Young's modulus, elastic constant C12 and density of states near the Fermi level of crystals that contain hafnium

We ran PBE calculations in GPAW for 13 crystals that contain hafnium. The table shows the resulting Young's modulus, elastic constant C12 and density of states near the Fermi level.

\begin{tabular}{lrrrr}
\hline
crystal & structure & Young's modulus (GPa) & C12 (GPa) & DOS within 0.2 eV of the Fermi level (states/eV per atom) \\
\hline
HfCoSi & half-Heusler & 134.9 & 113 & 1.4 \\
HfRh3 & Cu3Au type & 293.4 & 166 & 0.9 \\
HfAl & P4/mmm & 157.7 & 74 & 0.7 \\
HfIr3 & Cu3Au type & 397.3 & 211 & 0.7 \\
HfP & rock salt & 206.3 & 39 & 0.4 \\
HfCrN2 & P4/mmm & 388.7 & 148 & 0.4 \\
HfWTe8 & P422 & 51.9 & 15 & 0.3 \\
Hf2TaNbC4 & P4/mmm & 496.6 & 177 & 0.3 \\
HfBe5 & P6/mmm & 268.8 & 87 & 0.2 \\
Hf2SiC & P4/mmm & 242.4 & 137 & 0.2 \\
HfTiC2 & P4/mmm & 425.9 & 143 & 0.1 \\
Hf2TiC3 & P-3m1 & 431.7 & 125 & 0.1 \\
ZrHfC2 & P4/mmm & 415.4 & 136 & 0.1 \\
\hline
\end{tabular}

HfWTe8 has the lowest elastic constant C12 of all entries. HfIr3 has the highest elastic constant C12. Crystals with a higher Young's modulus tend to have a higher elastic constant C12 as well. Take Hf2TiC3 and HfRh3. The Young's modulus of Hf2TiC3 is higher (431.7 GPa vs. 293.4 GPa), but its elastic constant C12 is lower (125 GPa vs. 166 GPa). This goes against the trend.